Here we look at 16 crystals that contain copper. Their volume per atom and density of states near the Fermi level, given in the table, come from calculations with PBE carried out in GPAW 26.7.0.

| crystal | structure | volume per atom (Å³) | DOS within 0.2 eV of the Fermi level (states/eV per atom) |
|---|---|---|---|
| GaCuTeS | Pm | 27.0 | 0.693 |
| GaCuTe2 | R-3m | 23.0 | 0.628 |
| CrCu2SnS4 | I-42m | 20.7 | 0.384 |
| BaGa4Cu3 | P4/mmm | 19.5 | 0.452 |
| RbScCuN2 | P-4m2 | 19.1 | 0.518 |
| CuAg2Sn | Heusler | 18.1 | 0.223 |
| CoCuRePb | F-43m | 15.3 | 0.694 |
| Al2CuAg | Heusler | 15.2 | 0.416 |
| Al3Cu3Rh2 | P-6m2 | 14.7 | 0.442 |
| NbAlCoCu | P4mm | 13.5 | 0.664 |
| CuRu2 | CdI2 type | 13.5 | 1.159 |
| AlCu2Pt | R-3m | 13.5 | 0.289 |
| Cu2Pt | C2/m | 13.4 | 0.445 |
| SrCaCu2O4 | P4/mmm | 12.9 | 0.186 |
| Co3Cu | P4/mmm | 11.3 | 1.072 |
| ZnCuO2 | P4/mmm | 9.9 | 0.381 |

The density of states near the Fermi level is highest for CuRu2, at 1.159 states/eV per atom, and lowest for SrCaCu2O4, at 0.186 states/eV per atom. If we compare the density of states near the Fermi level with the volume per atom, no clear pattern emerges from these crystals. The crystals CrCu2SnS4 and ZnCuO2 have nearly the same density of states near the Fermi level, 0.384 states/eV per atom and 0.381 states/eV per atom, yet their volume per atom differs clearly: 20.7 Å³ against 9.9 Å³. Among the crystals, 3 contain cobalt. Their mean density of states near the Fermi level is 0.810 states/eV per atom, against 0.478 states/eV per atom for the others.